**Point defects in crystals that contain tellurium: outward shift of the neighbours, gap between filled and empty levels and maximum shift of a host atom**

For 9 point defects in crystals that contain tellurium, the table gives the outward shift of the neighbours, gap between filled and empty levels and maximum shift of a host atom. The calculations used PBEsol as implemented in VASP.

| crystal | crystal structure | defect | mean outward shift of neighbours (Å) | gap between filled and empty levels (eV) | max. shift of a host atom (Å) |
|---|---|---|---|---|---|
| ScBiTe2Se | – | Se-on-Te antisite (next to 2 Bi and 1 Sc), sheet, cell of 20 atoms | -0.027 | 0.70 | 0.087 |
| Cd3Te2Se | Pm | Te-on-Se antisite (site 2 of 2), cell of 24 atoms | 0.117 | 0.48 | 0.130 |
| Pb2TeS | R-3m | Te-on-Pb antisite, cell of 28 atoms | -0.027 | 0.03 | 0.455 |
| SnPbTe2 | Cmmm | Pb-on-Sn antisite, −1% biaxial strain in the (110) plane, cell of 32 atoms | 0.037 | 0.02 | 0.039 |
| BiSbTe2Se | – | Te-on-Sb antisite, sheet, cell of 20 atoms | 0.101 | 0.00 | 0.352 |
| WTeSe | – | W-on-Te antisite, sheet, cell of 36 atoms | 0.002 | 0.00 | 0.176 |
| HgZnTe2 | R3m | Zn vacancy, cell of 27 atoms | -0.149 | 0.00 | 0.357 |
| Bi3SbTe6 | – | Bi vacancy (site 3 of 3), sheet, cell of 19 atoms | 0.200 | 0.00 | 2.557 |
| BiSbTe3 | – | Sb-on-Te antisite (next to 4 Bi and 2 Sb), sheet, cell of 20 atoms | -0.058 | 0.00 | 0.066 |

The Bi vacancy in Bi3SbTe6 has the largest outward shift of the neighbours, at 0.200 Å, and the Zn vacancy in HgZnTe2 the smallest, at -0.149 Å. In this set, the maximum shift of a host atom does not follow the outward shift of the neighbours in any clear way.